# Table: band gaps for crystals of space group P3m1 that contain nitrogen

Below are calculated band gaps for 8 crystals of space group P3m1 that contain nitrogen. The method throughout is PBEsol, and the code is FLEUR MaX-R8.1. The atomic positions and cell shapes used here were obtained earlier with LDA. Keep in mind that the mean atomic mass is fixed by the formula and is not an output of the calculations.

| crystal | mean atomic mass (u) | band gap (eV) |
|---|---|---|
| ZrNbN2 | 53.0 | 0.00 |
| TaWN | 126.3 | 0.00 |
| GaInN2 | 53.1 | 0.41 |
| YGaBiN3 | 68.3 | 0.43 |
| YInN2 | 57.9 | 0.55 |
| YScGaN3 | 40.9 | 0.68 |
| YAlGaN3 | 37.9 | 0.89 |
| InAlN2 | 42.5 | 1.03 |

Crystals with a higher mean atomic mass tend to have a smaller band gap, though this is a tendency and not a strict rule. For YGaBiN3 and ZrNbN2 the rule breaks down. The mean atomic mass is 68.3 u for YGaBiN3 and 53.0 u for ZrNbN2, while the band gap is 0.43 eV for YGaBiN3 and 0.00 eV for ZrNbN2, so the band gap of YGaBiN3 is larger.